For this screening we calculated the volume per atom and formation energy of 9 crystals of space group P4/nmm using PET-OMAD-S as implemented in UPET, and the results are collected in the table. Mean atomic masses are included for reference. They come from the formulas, not from the calculations.

\begin{tabular}{lrrr}
\hline
crystal & volume per atom (Å³) & formation energy (eV/atom) & mean atomic mass (u) \\
\hline
CsLiTe & 33.77 & -1.0882 & 89.15 \\
InBi & 29.03 & -0.0158 & 161.90 \\
CsLiSe & 27.92 & -1.2196 & 72.94 \\
CsLiS & 24.97 & -1.2439 & 57.30 \\
LiZr & 21.01 & 0.0966 & 49.08 \\
LaAl2Ag & 20.71 & -0.2124 & 75.19 \\
TaW & 16.62 & -0.0628 & 182.39 \\
ZrTaN & 14.54 & -0.9282 & 95.39 \\
AlCu & 13.32 & -0.1468 & 45.26 \\
\hline
\end{tabular}

At the top of the range, the formation energy of LiZr is highest, at 0.0966 eV/atom. At the bottom sits CsLiS, with −1.2439 eV/atom. Across this set, knowing the formation energy of a crystal says little about its volume per atom. Of all the crystals, 3 contain caesium. Their mean formation energy is −1.1839 eV/atom, against −0.2116 eV/atom for the remaining ones.